Crystals that contain fluorine compared by density, volume per atom and band gap

The table lists density, volume per atom and band gap for 17 crystals that contain fluorine, calculated with optB88-vdW in CP2K 2026.2. Mean atomic masses are listed for reference. They follow from the formula alone.

| crystal | density (g/cm³) | volume per atom (Å³) | mean atomic mass (u) | band gap (eV) |
|---|---|---|---|---|
| LiF (rock salt) | 2.593 | 8.30 | 13 | 9.041 |
| Na4ClF3 (Pm-3m) | 2.442 | 15.68 | 23 | 5.626 |
| Li3AgF4 (Pm-3m) | 3.626 | 11.72 | 26 | 0.946 |
| KBrF4 (I4/mcm) | 3.055 | 17.67 | 32 | 2.989 |
| KAgF4 (I4/mcm) | 3.733 | 16.53 | 37 | 1.724 |
| MgBrF (P6_3/mmc) | 2.832 | 24.08 | 41 | 3.535 |
| SrF2 (fluorite) | 4.222 | 16.47 | 42 | 6.737 |
| CsCaF3 (cubic perovskite) | 4.064 | 18.79 | 46 | 7.112 |
| Ca2SnPbF8 (P4mm) | 4.822 | 16.01 | 47 | 3.668 |
| KAuF4 (I4/mcm) | 5.016 | 17.22 | 52 | 2.270 |
| Cs2TeBrF6 (Fm-3m) | 3.968 | 24.58 | 59 | 0.000 |
| ScZn2Se3F (P-6m2) | 5.645 | 18.14 | 62 | 0.888 |
| LaYCF (R-3m) | 5.973 | 17.99 | 65 | 0.000 |
| La2CF (R-3m) | 6.436 | 19.92 | 77 | 0.000 |
| CsHgF3 (cubic perovskite) | 6.473 | 20.04 | 78 | 0.678 |
| Sn2AsF (Pmn2_1) | 5.118 | 26.87 | 83 | 0.504 |
| BaIF (P4/nmm) | 5.285 | 29.66 | 94 | 4.476 |

For the density, the two ends of the table are Na4ClF3 at 2.442 g/cm³ and CsHgF3 at 6.473 g/cm³. Crystals with a higher density mostly have a higher mean atomic mass as well.

An exception appears with LaYCF (density 5.973 g/cm³, mean atomic mass 65 u) and Sn2AsF (density 5.118 g/cm³, mean atomic mass 83 u): the crystal with the higher density, LaYCF, has the lower mean atomic mass. Sn2AsF has heavier atoms than LaYCF, yet it is less dense. Each atom takes up 26.87 Å³, against 17.99 Å³ for LaYCF, and that accounts for the difference.